The table below lists the distance to the site's neighbours, maximum gap near the Fermi level and change in volume per atom of 10 point defects in crystals that contain mercury. All values were calculated with PBEsol in VASP 6.6.1.

| crystal | crystal structure | defect | mean distance to neighbours (Å) | max. gap near the Fermi level (eV) | change in volume (%) |
|---|---|---|---|---|---|
| ZnHgS2 | R3m | Sb-doped, cell of 28 atoms | 2.6636 | 0.68 | 3.16 |
| HgS | zinc blende | 6.25% Pb | 2.7859 | 0.33 | 1.87 |
| Cd3HgTe4 | P-43m | S-doped, cell of 32 atoms | 2.5774 | 0.22 | −1.87 |
| Zn4HgTe5 | I-4 | Cd-doped, cell of 40 atoms | 2.7971 | 0.84 | −0.03 |
| CdHgSeS | R3m | Sb-doped, −3% biaxial strain in the (0001) plane, cell of 28 atoms | 2.6700 | 0.57 | 2.47 |
| K2Hg3Ge2S8 | C2 | 12.5% Cl | 2.2773 | 0.84 | 0.70 |
| MgHgTeSe | R3m | 25% In | 2.7981 | 0.22 | 1.70 |
| Cd2HgSeS2 | P3m1 | Bi-doped, cell of 24 atoms | 2.7445 | 0.27 | 3.42 |
| MgZnHg2S4 | Pmm2 | 12.5% As | 2.5556 | 0.33 | 1.10 |
| MgZnHgTe3 | Imm2 | 16.7% Cl | 2.7893 | 0.40 | 0.52 |

Within this table, the distance to the site's neighbours and the maximum gap near the Fermi level show no clear relation to each other.